## Results for crystals that contain bismuth: band gaps

Using GPAW with HSE06@PBE, we computed the band gaps of 15 crystals that contain bismuth. The table gives the values. Before these calculations, all structures had already been relaxed with LDA. Unlike the other columns, the mean atomic mass followed directly from the formula.

```
crystal,structure,band gap (eV),mean atomic mass (u)
Na2Bi2Se3S,Imm2,0.8,91.6
NaBiS2,I4_1/amd,1.1,74.0
LiMgBi,half-Heusler,1.3,80.1
ZnAlBiS4,I-4,1.6,61.4
CsBiO2,P4mm,1.9,93.5
CaLiBi,half-Heusler,2.0,85.3
K2LiBiCl6,P4/mmm,2.0,50.7
BiSeBr,Pnma,2.1,122.6
BiSeI,Pnma,2.1,138.3
TaPb2BiO6,I4/m,2.2,90.0
BiSeCl,Pnma,2.2,107.8
Li2BiCl5,I4/m,3.0,50.0
Ba2TaBiO6,Fm-3m,3.7,76.1
YBiCl2O2,P4mm,4.0,66.8
CsBiF6,R-3,5.2,57.0
```

Across the table, the mean atomic mass gave no clear indication of the band gap. We split the table into the 3 crystals that contain sulfur and the rest. Their mean band gaps were 1.2 eV and 2.6 eV. The band gap ranged from 0.8 eV for Na2Bi2Se3S to 5.2 eV for CsBiF6.